The table lists the density of states near the Fermi level and work function of 7 films with (100) faces, which we calculate with LDA in GPAW 26.7.0. The structures come from a prior relaxation with r2SCAN.

<table>
<tr><th>crystal</th><th>crystal structure</th><th>film</th><th>DOS within 0.2 eV of the Fermi level (states/eV per atom)</th><th>work function (eV)</th></tr>
<tr><td>TiAl(100)</td><td>P4/nmm</td><td>5.6 Å</td><td>1.00</td><td>3.8</td></tr>
<tr><td>CoP(100)</td><td>Pnma</td><td>5.0 Å</td><td>0.85</td><td>5.4</td></tr>
<tr><td>TiTaSi4(100)</td><td>Amm2</td><td>7.1 Å</td><td>0.48</td><td>4.9</td></tr>
<tr><td>TiNbO4(100)</td><td>Cmmm</td><td>6.6 Å</td><td>0.47</td><td>5.2</td></tr>
<tr><td>Hf2TiN3(100)</td><td>P2_1/m</td><td>5.4 Å</td><td>0.46</td><td>4.2</td></tr>
<tr><td>TlAuSe2(100)</td><td>I-4m2</td><td>9.2 Å</td><td>0.41</td><td>4.9</td></tr>
<tr><td>NiAs2(100)</td><td>Pnnm</td><td>11.8 Å</td><td>0.35</td><td>5.0</td></tr>
</table>

No consistent trend links the work function to the density of states near the Fermi level among the crystals listed. The largest work function belongs to CoP(100), with 5.4 eV. At the other end, the work function of TiAl(100) is smallest, with 3.8 eV.